**Crystals of space group R3: density and effective hole mass**

The table below lists density and effective hole mass for 9 crystals of space group R3, calculated with PBE in VASP.

| crystal | density (g/cm³) | hole mass (mₑ) |
|---|---|---|
| In6AsP5 | 4.719 | 0.086 |
| Ga6AsP5 | 4.214 | 0.211 |
| Al6AsP5 | 2.547 | 0.408 |
| Al3GaSe6 | 4.854 | 0.499 |
| TaNbH2O6 | 6.706 | 1.023 |
| Ag5AuCl6 | 4.809 | 1.042 |
| HfTiCd2O6 | 7.026 | 1.504 |
| Lu4Al3GaO12 | 7.652 | 1.671 |
| Nb2PbO6 | 6.327 | 2.222 |

The largest effective hole mass in the table belongs to Nb2PbO6 (2.222 mₑ), the smallest to In6AsP5 (0.086 mₑ). On the whole, the effective hole mass rises with the density: where the density is higher, the effective hole mass is mostly larger too. In6AsP5 and Al6AsP5 go against this tendency. In6AsP5 has the higher density (4.719 g/cm³ against 2.547 g/cm³), yet its effective hole mass is smaller (0.086 mₑ against 0.408 mₑ).